Scope: 14 crystals that contain tin. Quantities: elastic constant C44 and formation energy. Method: PET-OMat-S, run in UPET 0.3.1.

```json
[
  {"crystal": "CsRbSnI6", "structure": "F-43m", "C44 (GPa)": 5.47, "formation energy (eV/atom)": -1.030},
  {"crystal": "Mg2SiSnN4", "structure": "I-4", "C44 (GPa)": 118.03, "formation energy (eV/atom)": -0.775},
  {"crystal": "VSn3S8", "structure": "R-3m", "C44 (GPa)": 24.48, "formation energy (eV/atom)": -0.448},
  {"crystal": "SnSe", "structure": "rock salt", "C44 (GPa)": 11.64, "formation energy (eV/atom)": -0.441},
  {"crystal": "NiPd2Sn", "structure": "P4/mmm", "C44 (GPa)": 67.38, "formation energy (eV/atom)": -0.367},
  {"crystal": "Ni6Cu2PdSn3", "structure": "P-3m1", "C44 (GPa)": 24.53, "formation energy (eV/atom)": -0.169},
  {"crystal": "CoSn", "structure": "P6/mmm", "C44 (GPa)": 63.78, "formation energy (eV/atom)": -0.092},
  {"crystal": "Ni3RuSn4", "structure": "R3", "C44 (GPa)": 37.85, "formation energy (eV/atom)": -0.063},
  {"crystal": "Au3Sn", "structure": "I4/mmm", "C44 (GPa)": 6.61, "formation energy (eV/atom)": -0.062},
  {"crystal": "Cr6SiSnB", "structure": "P-6", "C44 (GPa)": 69.48, "formation energy (eV/atom)": -0.015},
  {"crystal": "Zn5AlAgSn", "structure": "R3m", "C44 (GPa)": 0.85, "formation energy (eV/atom)": 0.079},
  {"crystal": "CoCu4AgSn2", "structure": "R3m", "C44 (GPa)": 17.31, "formation energy (eV/atom)": 0.101},
  {"crystal": "V3Mn3SnPb", "structure": "P-6m2", "C44 (GPa)": 57.99, "formation energy (eV/atom)": 0.131},
  {"crystal": "TaSi5SnC5", "structure": "P3", "C44 (GPa)": 91.61, "formation energy (eV/atom)": 0.376}
]
```

The formation energy ranges from -1.030 eV/atom for CsRbSnI6 to 0.376 eV/atom for TaSi5SnC5. Sorting by formation energy gives no clear ordering of the elastic constant C44.